### Films that contain nickel compared by surface energy and work function

Using Quantum ESPRESSO and the LDA method, we computed the surface energy and work function for 14 films that contain nickel, and the table gathers them in one place.

```
crystal         crystal structure    film  surface energy (J/m²)  work function (eV)
InNi4Sb(11-20)              P-6m2   6.3 Å                    1.4                4.89
TiNiGe(100)                  Pnma   6.1 Å                    2.6                3.24
NiPt(10-10)                  R-3m   6.2 Å                    2.5                5.60
NiPtSi2(100)               Pmn2_1   6.9 Å                    2.0                5.10
NiGe(010)                    Pnma   6.9 Å                    1.9                4.90
AlNi2Bi(100)               Pmn2_1   3.9 Å                    1.3                4.44
Ni2SiGe(010)               Pmc2_1   5.6 Å                    2.4                4.74
FeCoNi(100)                  Imm2   6.0 Å                    3.0                4.75
NiCu(101)                  P4/mmm   8.0 Å                    2.2                5.41
Ta2Ni(101)                 I4/mcm   7.5 Å                    3.1                4.58
TiNiCu(110)                  I4mm   8.7 Å                    2.1                4.81
AlNi(110)               CsCl type  10.0 Å                    1.9                4.97
Fe2Ni(10-10)            CdI2 type  10.1 Å                    2.8                4.61
K2NiAs2(100)                 Cmcm  12.8 Å                    0.4                2.82
```

Among these crystals, no consistent link between the work function and the surface energy stands out.